We calculated the density of states near the Fermi level and mean nearest-neighbour distance of 14 crystals that contain arsenic. The method was PBEsol, and the program was GPAW 26.7.0.

| crystal | structure | DOS within 0.2 eV of the Fermi level (states/eV per atom) | mean nearest-neighbour distance (Å) |
|---|---|---|---|
| GaInBAs3 | P3m1 | 0.07 | 2.3051 |
| NiPtAs | P4/nmm | 0.73 | 2.4083 |
| Ga2AsCl | Pmn2_1 | 0.06 | 2.4355 |
| VMnAs2 | P-3m1 | 0.79 | 2.4482 |
| Ni2BiAs | P-6m2 | 0.61 | 2.4659 |
| KCo2As2 | I4/mmm | 0.45 | 2.4976 |
| Mg2CdCu3As4 | P-42m | 0.45 | 2.4982 |
| VMnSbAs | P3m1 | 0.76 | 2.5186 |
| MoAs | I4_1md | 0.71 | 2.5363 |
| LaRu2As2 | I4/mmm | 0.50 | 2.5932 |
| NbAs | WC type | 0.20 | 2.6084 |
| BaMgAsCl | P4/nmm | 0.17 | 2.6874 |
| Cd6BiAs3 | R-3m | 0.41 | 2.7457 |
| NaSn2As2 | R-3m | 0.32 | 2.7605 |

Of all crystals listed, NaSn2As2 has the largest mean nearest-neighbour distance (2.7605 Å). GaInBAs3 has the smallest mean nearest-neighbour distance (2.3051 Å). Knowing the mean nearest-neighbour distance of a crystal in this table does not help predict its density of states near the Fermi level. The mean nearest-neighbour distance of LaRu2As2 (2.5932 Å) is close to that of NbAs (2.6084 Å). The density of states near the Fermi level, however, is 0.50 states/eV per atom for LaRu2As2 and 0.20 states/eV per atom for NbAs. Some of these crystals exist only on paper. Calculations of this kind do not show whether all of them can be made.